Calculated band gap and effective hole mass of 13 crystals that contain selenium. Method GLLB-SC, program GPAW. Before these calculations, all structures were relaxed with rev-vdW-DF2.

| crystal | structure | band gap (eV) | hole mass (mₑ) |
|---|---|---|---|
| W4Te7Se | Pm | 1.1 | 0.48 |
| Ge4TeSe2S | Cm | 1.1 | 0.48 |
| Ge2BiSb3Se8 | Cm | 0.5 | 0.31 |
| PdPtSe2S2 | Pc | 0.6 | 0.70 |
| W3MoTeSe2S5 | Pm | 1.3 | 0.96 |
| HgPbSe2 | R3m | 1.3 | 0.81 |
| Sn2SeS | P2_1/m | 1.1 | 0.29 |
| PdSeO3 | P2_1/m | 2.2 | 2.39 |
| W3MoTe6Se2 | Pmm2 | 1.0 | 0.57 |
| Ge4Se3S | R3m | 0.4 | 0.11 |
| W4Se7S | P3m1 | 1.3 | 1.13 |
| MoTeSe | P6_3mc | 1.1 | 1.16 |
| ZnSnSe2 | R3m | 1.3 | 0.48 |

Of all entries, PdSeO3 has the largest effective hole mass and Ge4Se3S the smallest effective hole mass, with 2.39 mₑ and 0.11 mₑ. Where band gap is larger, effective hole mass is mostly larger as well.

ZnSnSe2 and MoTeSe go against this. ZnSnSe2 has the larger band gap (1.3 eV against 1.1 eV) but a smaller effective hole mass (0.48 mₑ against 1.16 mₑ). The tendency also fails for Sn2SeS and PdPtSe2S2: with a larger band gap than PdPtSe2S2 (1.1 eV against 0.6 eV), Sn2SeS still has a smaller effective hole mass (0.29 mₑ against 0.70 mₑ). The 3 crystals that contain germanium have a mean effective hole mass of 0.30 mₑ, the others 0.90 mₑ.